For this exercise we took 15 point defects in crystals that contain nitrogen and calculated their maximum shift of a host atom and density of states near the Fermi level with r2SCAN, using the unnamed code. The results are in the table.

```
crystal    crystal structure                                                                        defect  max. shift of a host atom (Å)  DOS within 0.4 eV of the Fermi level (states/eV per atom)
TaNbN2                  Amm2  Nb-on-Ta antisite, +3% biaxial strain in the (11-20) plane, cell of 32 atoms                          0.023                                                       0.16
TaW2N3                 P-6m2                                     N vacancy (next to 6 W), cell of 23 atoms                          0.049                                                       0.26
HfTi2NbN4               C2/m                                           Ti-on-Nb antisite, cell of 32 atoms                          0.070                                                       0.40
ScN                rock salt                                                   N vacancy, cell of 53 atoms                          0.083                                                       0.08
Zr2CN                 P4/mmm                                                   N vacancy, cell of 31 atoms                          0.097                                                       0.24
HfTi3CN3                 R3m        Hf vacancy, +4.5% biaxial strain in the (0001) plane, cell of 31 atoms                          0.116                                                       0.32
Sc8N5                   R-3m                                    Sc vacancy (site 1 of 4), cell of 51 atoms                          0.134                                                       0.46
NbN                  WC type                                              O interstitial, cell of 37 atoms                          0.147                                                       0.08
HfWN2                  P-6m2                                              N interstitial, cell of 37 atoms                          0.151                                                       0.10
Ta2Nb3N5               P-6m2                                    Nb vacancy (site 2 of 2), cell of 39 atoms                          0.160                                                       0.19
Zr3HfN4                 C2/m                                                  Hf vacancy, cell of 31 atoms                          0.172                                                       0.26
Nb2CN                   P3m1                                                   C vacancy, cell of 35 atoms                          0.327                                                       0.51
In6PN5                  P3m1                                     N vacancy (site 3 of 5), cell of 35 atoms                          0.586                                                       0.12
NbMoN2                  Pmm2                                              N interstitial, cell of 33 atoms                          0.634                                                       0.34
Ta5NbN3                   Cm                                             Ta interstitial, cell of 28 atoms                          1.794                                                       0.40
```

In this set of crystals, the density of states near the Fermi level told us little about the maximum shift of a host atom. We saw no clear pattern between them.